Computed minimum direct gaps for crystals that contain silicon

The values in the table below are the minimum direct gaps of 10 crystals that contain silicon, calculated with r2SCAN+D3(BJ) using GPAW 26.7.0. I should add that the structures used here had already been relaxed with PBEsol. The mean atomic mass is listed only for reference, since it follows from the formula rather than from the calculations.

```
crystal,structure,mean atomic mass (u),minimum direct gap (eV)
BeSiP2,R3m,24.76,1.737
ZnGa6SiN8,Pm,38.99,2.147
Si2CN4,P2_1/m,17.74,2.787
SiGe3O8,Immm,31.16,2.968
GeSiC2,R3m,31.18,3.122
Si3N4,Fd-3m,20.04,4.052
MgSiN2,I-42d,20.10,4.284
Si2GeN4,P2_1/m,26.40,4.432
SiGeO4,P2_1,27.45,5.185
Si3N4,P6_3/m,20.04,5.239
```

I looked for a link between the minimum direct gap and the mean atomic mass, but within this table there is none that stands out. The largest minimum direct gap belongs to Si3N4 (P6_3/m) and the smallest minimum direct gap belongs to BeSiP2, with values of 5.239 eV and 1.737 eV.